A comparison of mean nearest-neighbour distance and maximum atomic spin moment across crystals of space group F-43m

The following table lists 11 crystals of space group F-43m together with their mean nearest-neighbour distance and maximum atomic spin moment, values that were obtained from PBEsol calculations carried out in Quantum ESPRESSO 7.5.

```
crystal     mean nearest-neighbour distance (Å)  max. spin moment of an atom (μB)
AlGaOs4O8                                 1.931                               0.4
ZnCdNi4O8                                 1.954                               0.7
CoCuIr4O8                                 2.026                               2.2
SrMgZrVO6                                 2.082                               0.7
BaSrNiWO6                                 2.114                               1.6
SrCaScReO6                                2.114                               0.3
CsRbKCrF6                                 2.220                               2.4
MnCoNi2                                   2.423                               2.9
AlCoNiCu                                  2.442                               0.8
VAl4HgSe8                                 2.527                               2.3
CrCdFeCo                                  2.606                               2.7
```

Within this set, CrCdFeCo has the largest mean nearest-neighbour distance, at 2.606 Å, whereas AlGaOs4O8 has the smallest mean nearest-neighbour distance, at 1.931 Å. The mean nearest-neighbour distance and the maximum atomic spin moment broadly move together in this set, so that crystals with a larger mean nearest-neighbour distance mostly show a larger maximum atomic spin moment as well.

An exception can be seen in SrCaScReO6 compared with ZnCdNi4O8, since SrCaScReO6 has a larger mean nearest-neighbour distance (2.114 Å as opposed to 1.954 Å) but a smaller maximum atomic spin moment (0.3 μB as opposed to 0.7 μB). MnCoNi2 and AlCoNiCu share almost the same mean nearest-neighbour distance (2.423 Å as against 2.442 Å), and yet the maximum atomic spin moment of MnCoNi2, 2.9 μB, stands clearly apart from the 0.8 μB of AlCoNiCu.

These results say nothing about whether each crystal can be made in practice, and some of the structures considered are purely hypothetical.